The table holds calculated surface energy, minimum direct gap, ionisation energy and electron affinity for 17 films with (11-20) faces. All runs used r2SCAN in VASP.

| crystal | crystal structure | film | surface energy (J/m²) | minimum direct gap (eV) | ionisation energy (eV) | electron affinity (eV) |
|---|---|---|---|---|---|---|
| K2PtC2(11-20) | P-3m1 | 12.7 Å | 0.465 | 0.4 | 2.4 | 2.023 |
| Ba2PCl(11-20) | R-3m | 4.6 Å | 0.530 | 1.7 | 3.0 | 1.358 |
| SrCuAs(11-20) | P6_3/mmc | 8.4 Å | 0.940 | 0.8 | 3.5 | 2.669 |
| TiSiC2(11-20) | P3m1 | 8.1 Å | 2.033 | 1.2 | 4.4 | 3.203 |
| ScGaCu2O4(11-20) | P-3m1 | 6.2 Å | 1.045 | 1.4 | 4.5 | 3.180 |
| PbTe(11-20) | NiAs type | 13.5 Å | 0.299 | 1.0 | 4.6 | 3.791 |
| Ga4SbAsP2(11-20) | R3m | 10.2 Å | 0.634 | 1.1 | 5.1 | 4.172 |
| CdSiTeC(11-20) | R3m | 7.8 Å | 0.453 | 0.9 | 5.2 | 4.324 |
| AlInSbP(11-20) | R3m | 8.5 Å | 0.629 | 1.5 | 5.3 | 3.918 |
| ZnCdHgTe3(11-20) | P3m1 | 9.0 Å | 0.202 | 1.5 | 5.4 | 3.871 |
| AlIn2P2N(11-20) | P3m1 | 7.7 Å | 0.737 | 1.2 | 5.5 | 4.346 |
| GaAlN2(11-20) | P3m1 | 4.7 Å | 2.318 | 2.0 | 5.6 | 3.650 |
| Al4GaSb2As3(11-20) | R3m | 4.2 Å | 0.546 | 2.1 | 5.6 | 3.638 |
| InAgSe2(11-20) | P3m1 | 4.3 Å | 0.196 | 2.3 | 6.0 | 3.821 |
| CdZnS2(11-20) | R3m | 9.9 Å | 0.430 | 2.3 | 6.2 | 3.871 |
| MgSe(11-20) | wurtzite | 10.5 Å | 0.514 | 3.5 | 6.5 | 3.028 |
| CdSnO3(11-20) | R-3 | 5.5 Å | 1.227 | 1.8 | 6.9 | 5.052 |

The minimum direct gap and the ionisation energy tend to rise together in this table. Ba2PCl(11-20) and CdSiTeC(11-20) do not fit the tendency. With 1.7 eV against 0.9 eV, Ba2PCl(11-20) has the larger minimum direct gap, while its ionisation energy of 3.0 eV is lower than the 5.2 eV of CdSiTeC(11-20). For the 3 entries that contain carbon, the mean minimum direct gap comes to 0.8 eV. For the others it is 1.7 eV.